Films with (010) faces and their calculated mean nearest-neighbour distance and work function

For 7 films with (010) faces, the mean nearest-neighbour distance and work function were computed at the PBE level with VASP. The results are collected in the table.

```
crystal        crystal structure    film  mean nearest-neighbour distance (Å)  work function (eV)
ZrTiSi4(010)                Amm2   5.4 Å                                 2.52               4.390
Ta2NbCN2(010)               Amm2  13.8 Å                                 2.07               4.463
TaNb3Ru4(010)               Cmmm   6.0 Å                                 2.62               4.417
AlAu(010)                 P2_1/m   5.2 Å                                 2.55               4.269
Nb2AsP(010)                 Imm2   6.9 Å                                 2.51               4.600
NbVP2(010)                  Imm2   8.2 Å                                 2.41               4.694
TiNbSi2(010)                Immm   4.5 Å                                 2.59               3.649
```

Where the work function is larger, the mean nearest-neighbour distance is, as a rule, smaller. An exception is formed by TaNb3Ru4(010) and AlAu(010): the work function of TaNb3Ru4(010) (4.417 eV) is larger than that of AlAu(010) (4.269 eV), yet its mean nearest-neighbour distance (2.62 Å) is larger than that of AlAu(010) (2.55 Å). Of all entries, the work function is largest for NbVP2(010) (4.694 eV) and smallest for TiNbSi2(010) (3.649 eV).